We calculated the bulk modulus and Fermi velocity of 14 crystals that contain molybdenum with PBEsol, using GPAW. The table collects the results. The column with the mean atomic mass needs no calculation. The formula fixes it.

```
crystal,mean atomic mass (u),bulk modulus (GPa),mean Fermi velocity (×10⁵ m/s)
AlRu2Mo (Heusler),81,263.55,2.50
CrAlMo (I4mm),58,197.09,2.76
TiAlWMo (P4mm),89,191.94,2.91
Cu2RuMo (P4/mmm),81,230.92,3.54
AlOs2Mo (Heusler),126,297.87,3.60
MoP (P6_3/mmc),63,168.64,3.83
TaRuWMo (F-43m),140,286.69,3.96
TiMoSi2 (P-6m2),50,173.77,4.08
TiRu2Mo (P4/mmm),86,266.87,4.36
WMoC (P3m1),97,311.87,6.56
NbMo3 (Cmmm),95,252.89,7.12
TaMo2 (P-3m1),124,255.65,7.32
NbWMo2 (Cmmm),117,263.95,7.41
TaMo2 (I4/mmm),124,257.36,7.88
```

- Crystals with a higher bulk modulus mostly have a higher mean atomic mass too.
- Compare TiRu2Mo and TaMo2 (P-3m1). The bulk modulus of TiRu2Mo is higher, 266.87 GPa against 255.65 GPa, but its mean atomic mass is lower: 86 u against 124 u.
- The bulk modulus ranges from 168.64 GPa for MoP up to 311.87 GPa for WMoC.
- The 3 crystals that contain titanium have a mean bulk modulus of 210.86 GPa. The others average 253.32 GPa.